**Longitudinal speed of sound, product of resistivity and mean free path, elastic constant C44 and elastic constant C12 in crystals that contain tungsten**

None of the numbers in this table were measured. They are the longitudinal speed of sound, product of resistivity and mean free path, elastic constant C44 and elastic constant C12 of 13 crystals that contain tungsten, computed with PBEsol in the unnamed code.

\begin{tabular}{lrrrrr}
\hline
crystal & structure & longitudinal speed of sound (km/s) & resistivity × mean free path (×10⁻¹⁶ Ω m²) & C44 (GPa) & C12 (GPa) \\
\hline
TaW2Mo & F-43m & 5.216 & 8.334 & 113 & 182.3 \\
W2MoC3 & P-6m2 & 7.546 & 21.007 & 305 & 244.5 \\
TaWMo2 & Heusler & 5.505 & 7.322 & 106 & 170.5 \\
Ti3Al2W & P4/mmm & 5.835 & 17.719 & 89 & 127.3 \\
HfWCN & P3m1 & 6.242 & 15.436 & 166 & 201.9 \\
ZrWC & P3m1 & 5.342 & 31.445 & 56 & 157.3 \\
Nb2W3 & I4/mmm & 5.182 & 7.964 & 94 & 178.1 \\
WSiC2 & P-4m2 & 6.176 & 7.461 & 71 & 118.5 \\
WGeC2 & P3m1 & 5.954 & 18.971 & 62 & 124.5 \\
TaWGe & P3m1 & 4.318 & 13.362 & 78 & 110.9 \\
TaW2C3 & P-6m2 & 6.715 & 13.817 & 232 & 237.9 \\
WN & WC type & 6.305 & 5.192 & 129 & 204.6 \\
Zr2WN3 & P-3m1 & 6.870 & 7.070 & 216 & 193.4 \\
\hline
\end{tabular}

No crystal here exceeds W2MoC3 in elastic constant C44, which reaches 305 GPa, and none falls below ZrWC, at 56 GPa. As a rule of thumb, the elastic constant C12 follows the elastic constant C44 here. A crystal whose elastic constant C44 is higher mostly has an elastic constant C12 that is higher. Compare TaWGe and ZrWC: the elastic constant C44 is higher for TaWGe (78 GPa, against 56 GPa), while the elastic constant C12 is lower (110.9 GPa, against 157.3 GPa).